For 10 ruthenium-doped crystals that contain oxygen, the change in volume per atom and distance to the site's neighbours were calculated with MACE-MPA-0 in MACE 0.3.16 and are given in the table.

```
crystal,crystal structure,defect,change in volume (%),mean distance to neighbours (Å)
TaNbO5,Pmc2_1,"Ru-doped, cell of 28 atoms",-1.4,1.9008
KNbO3,R3m,"Ru-doped, cell of 35 atoms",-2.0,1.9169
K2BiSbO6,R3,"Ru-doped, cell of 40 atoms",-0.4,1.9612
LaTaO4,Cmc2_1,"Ru-doped, cell of 24 atoms",-0.8,1.9817
LiTaO3,R3c,"Ru-doped, cell of 40 atoms",-0.6,1.9838
K2TaNbO6,Fm-3m,"Ru-doped, cell of 40 atoms",-0.5,1.9960
LiNbO3,R-3,"Ru-doped, cell of 40 atoms",-0.6,1.9989
LaAlO3,R-3c,"Ru-doped, cell of 40 atoms",1.7,2.0276
Al2O3,R-3c,"Ru-doped, cell of 70 atoms",1.0,2.0348
TiVAl2O6,R-3,"Ru-doped, cell of 40 atoms",-0.3,2.0789
```

A tendency is seen for the distance to the site's neighbours to be larger in crystals whose change in volume per atom is larger. This does not hold for Ru-doped K2BiSbO6 and Ru-doped LiNbO3. The change in volume per atom of Ru-doped K2BiSbO6 is larger, -0.4 % against -0.6 %, while its distance to the site's neighbours is smaller, 1.9612 Å against 1.9989 Å. A change in volume per atom of 1.7 % is calculated for Ru-doped LaAlO3, the largest value in the table. The smallest, -2.0 %, belongs to Ru-doped KNbO3. For the 3 crystals that contain aluminium, the change in volume per atom averages 0.8 %. The remaining crystals average -0.9 %.